Work function, density of states near the Fermi level and net spin moment per atom for films with (0001) faces

We calculated work function, density of states near the Fermi level and net spin moment per atom for 7 films with (0001) faces. The method was r2SCAN. The program was VASP 6.6.1. The results are listed below. The crystal structures were relaxed with PBEsol before these calculations.

```
crystal       crystal structure                     film  work function (eV)  DOS within 0.2 eV of the Fermi level (states/eV per atom)  net moment per atom (μB)
VAlO3(0001)                 R-3                    4.5 Å               3.469                                                        0.9                     0.400
TiCoO3(0001)                R-3                   18.4 Å               4.577                                                        0.3                     0.600
TaCo3(0001)                R-3m                    4.1 Å               4.904                                                        0.7                     0.693
Ni(0001)                      –  12 Å, Ni at the surface               4.918                                                        1.4                     0.748
CoNi2(0001)           CdI2 type                   12.0 Å               4.737                                                        1.0                     1.111
GaCo3(0001)            P6_3/mmc                    4.0 Å               4.742                                                        0.8                     1.345
Co2Ni(0001)           CdI2 type                   18.0 Å               5.204                                                        1.0                     1.433
```

Crystals with a larger net spin moment per atom mostly have a larger work function as well. CoNi2(0001) and TaCo3(0001) run against this tendency. The net spin moment per atom of CoNi2(0001) is larger, at 1.111 μB against 0.693 μB. Yet its work function is smaller, at 4.737 eV against 4.904 eV.

GaCo3(0001) and Ni(0001) are a further exception. GaCo3(0001) has the larger net spin moment per atom, at 1.345 μB against 0.748 μB. Its work function is still smaller, at 4.742 eV against 4.918 eV. The 3 crystals that contain nickel have a mean net spin moment per atom of 1.097 μB. The others have a mean of 0.759 μB.